Values of shortest interatomic distance, density and volume per atom in a set of crystals of space group P2_13

All entries in the table come from PBEsol calculations in the unnamed code and give the shortest interatomic distance, density and volume per atom of 9 crystals of space group P2_13.

```json
[
  {"crystal": "AlPt", "shortest distance (Å)": 2.60, "density (g/cm³)": 12.78, "volume per atom (Å³)": 14.4},
  {"crystal": "GaPt", "shortest distance (Å)": 2.59, "density (g/cm³)": 14.93, "volume per atom (Å³)": 14.7},
  {"crystal": "RhSi", "shortest distance (Å)": 2.48, "density (g/cm³)": 8.53, "volume per atom (Å³)": 12.8},
  {"crystal": "MnGe", "shortest distance (Å)": 2.38, "density (g/cm³)": 8.27, "volume per atom (Å³)": 12.8},
  {"crystal": "RuSi", "shortest distance (Å)": 2.38, "density (g/cm³)": 8.32, "volume per atom (Å³)": 12.9},
  {"crystal": "NiSi", "shortest distance (Å)": 2.34, "density (g/cm³)": 6.46, "volume per atom (Å³)": 11.2},
  {"crystal": "FeGe", "shortest distance (Å)": 2.34, "density (g/cm³)": 8.79, "volume per atom (Å³)": 12.1},
  {"crystal": "CoSi", "shortest distance (Å)": 2.30, "density (g/cm³)": 6.85, "volume per atom (Å³)": 10.6},
  {"crystal": "MnSi", "shortest distance (Å)": 2.26, "density (g/cm³)": 6.17, "volume per atom (Å³)": 11.2}
]
```

The shortest interatomic distance is largest for AlPt, at 2.60 Å, and smallest for MnSi, at 2.26 Å. In most cases, the larger the shortest interatomic distance, the larger the volume per atom. Compared with RuSi, RhSi has a larger shortest interatomic distance (2.48 Å versus 2.38 Å) and yet a smaller volume per atom (12.8 Å³ versus 12.9 Å³).